**Crystals that contain manganese: maximum atomic spin moments**

Calculated maximum atomic spin moments for 7 crystals that contain manganese. Method: rSCAN. Code: VASP. Not computed: mean atomic mass. It is fixed by the formula.

```
crystal  structure  max. spin moment of an atom (μB)  mean atomic mass (u)
MnSi         P2_13                             2.265                 41.51
MnPd2Sb    Heusler                             4.207                 97.38
MnCdTe2        R3m                             4.436                105.64
MnCo2Sb    Heusler                             3.636                 73.64
MnCdSe2        R3m                             4.445                 81.32
Mn3GaN       Pm-3m                             3.480                 49.71
MnCo2Sn    Heusler                             3.440                 72.88
```

Mean atomic mass and maximum atomic spin moment tend to rise together here. There are exceptions. One case that does not fit: MnPd2Sb against MnCdSe2. The mean atomic mass of MnPd2Sb is higher (97.38 u against 81.32 u). Its maximum atomic spin moment is smaller (4.207 μB against 4.445 μB). For maximum atomic spin moment, MnCdSe2 is at the top with 4.445 μB and MnSi at the bottom with 2.265 μB.